Each of the 7 point defects in crystals that contain oxygen in this table has its outward shift of the neighbours and maximum shift of a host atom from a PBEsol calculation run in Quantum ESPRESSO 7.5.

| crystal | crystal structure | defect | mean outward shift of neighbours (Å) | max. shift of a host atom (Å) |
|---|---|---|---|---|
| GeSnO4 | Pnc2 | Ge-on-Sn antisite, cell of 24 atoms | -0.105 | 0.15 |
| SiGeO4 | P-42_1m | Si-on-Ge antisite, cell of 24 atoms | -0.066 | 0.08 |
| GeO2 | P4_2/mnm | O vacancy, cell of 23 atoms | -0.051 | 0.11 |
| BaTiO3 | Amm2 | Ba vacancy, −2.4% biaxial strain in the (001) plane, cell of 29 atoms | 0.031 | 0.10 |
| CsRbO | half-Heusler | Rb vacancy, −0.5% biaxial strain in the (001) plane, cell of 23 atoms | 0.150 | 0.28 |
| TiVO4 | Cmmm | Ti vacancy, cell of 23 atoms | 0.173 | 0.23 |
| LaYO3 | P3m1 | Y vacancy, cell of 29 atoms | 0.207 | 0.34 |

Across the table, outward shifts of the neighbours run from -0.105 Å for the Ge-on-Sn antisite in GeSnO4 to 0.207 Å for the Y vacancy in LaYO3. As a rule, though not without exceptions, the outward shift of the neighbours is larger where the maximum shift of a host atom is larger. One pair that goes against it is the Ge-on-Sn antisite in GeSnO4 and the Ba vacancy in BaTiO3. Although the Ge-on-Sn antisite in GeSnO4 has the larger maximum shift of a host atom, 0.15 Å compared with 0.10 Å, its outward shift of the neighbours of -0.105 Å is smaller than the 0.031 Å of the Ba vacancy in BaTiO3.